Formation energy, mean nearest-neighbour distance and density for crystals of space group Pmmn

Calculated values (PET-OMAD-S, UPET) of the formation energy, mean nearest-neighbour distance and density are listed for 12 crystals of space group Pmmn.

```
crystal   formation energy (eV/atom)  mean nearest-neighbour distance (Å)  density (g/cm³)
PdIr                            0.05                               2.6567             17.4
ScTaZnAs                       −0.34                               2.5867              8.4
ZrTiN2                         −1.92                               2.1467              6.6
Nb2S5                          −0.66                               2.2741              3.3
ZrTaSi2                        −0.48                               2.6231              8.2
Ti2CN                          −1.50                               2.1094              5.3
NaCd                            0.00                               3.0430              4.7
HfNb3Si4                       −0.45                               2.5957              7.4
ScAlN2                         −1.66                               2.0723              4.2
WMoSi4                         −0.52                               2.5919              8.1
Al2AsP                         −0.30                               2.5162              3.9
Hf2SiC                         −0.71                               2.3288             10.7
```

The formation energy is highest for PdIr (0.05 eV/atom) and lowest for ZrTiN2 (−1.92 eV/atom). Formation energy and mean nearest-neighbour distance mostly rise together: a higher formation energy usually means a larger mean nearest-neighbour distance. Al2AsP and ZrTaSi2 go against this. Al2AsP has the higher formation energy (−0.30 eV/atom against −0.48 eV/atom), yet its mean nearest-neighbour distance is smaller: 2.5162 Å against 2.6231 Å.